Notes on films that contain vanadium: maximum atomic spin moment and density of states near the Fermi level

The following 10 films that contain vanadium were calculated with LDA. The program was GPAW. The table shows their maximum atomic spin moment and density of states near the Fermi level. Each structure had first been relaxed with a different method, PBEsol.

```
crystal,crystal structure,film,max. spin moment of an atom (μB),DOS within 0.2 eV of the Fermi level (states/eV per atom)
V2PtIr(110),–,"8 Å, Pt at the surface",0.000,1.4
VCo2Si3(111),–,"12 Å, V at the surface",0.000,0.5
TiVSi2(100),–,"7 Å, V at the surface",0.001,0.9
V2Cr3B10(11-20),–,"7 Å, V at the surface",0.021,0.7
Ta2NbV2Si2Ge2(001),–,"13 Å, V at the surface",0.450,1.0
VSi2(0001),–,"10 Å, V at the surface",0.543,0.8
V2W5Si5Ge3(100),–,"8 Å, V at the surface",0.678,0.7
TiVSiGe(100),–,"7 Å, V at the surface",0.791,0.9
NbVSe4(100),Cmmm,8.7 Å,1.090,0.6
VPtSi(110),half-Heusler,10.2 Å,1.226,0.8
```

In this table, the maximum atomic spin moment and the density of states near the Fermi level show no clear relation.